**Calculated shear modulus, elastic constant C13 and Debye temperature for crystals of two elements**

For each of 14 crystals of two elements, the table gives the shear modulus, elastic constant C13 and Debye temperature as calculated with PBEsol in VASP.

```
crystal  structure  shear modulus (GPa)  C13 (GPa)  elastic Debye temperature (K)
MoB       I4_1/amd                  218     197.36                         760.52
Ta3B2       P4/mbm                  197     160.78                         513.77
NiRu          R-3m                  143     155.20                         522.06
NiPd         P-3m1                   60     153.61                         338.27
Al2Os       I4/mmm                  150     124.52                         536.83
ZnAg        P4/mmm                   24     113.17                         215.60
HfSe       WC type                   85     111.52                         340.06
WPb2        P6_222                   38      89.92                         189.76
Si2Ge     I4_1/amd                   59      56.05                         496.29
LiAg      I4_1/amd                   21      50.29                         244.93
BeH2        rutile                   68      39.73                        1458.06
Mg3In     P6_3/mmc                   14      31.06                         235.23
BaTe3      P-42_1m                   20      24.39                         180.67
TiS2         I-42d                    9      13.21                         217.58
```

Crystals with a higher shear modulus mostly have a higher elastic constant C13 as well. Against this trend, BeH2 has an elastic constant C13 of 39.73 GPa, which is lower than the 113.17 GPa of ZnAg, although its shear modulus of 68 GPa is higher than the 24 GPa of ZnAg.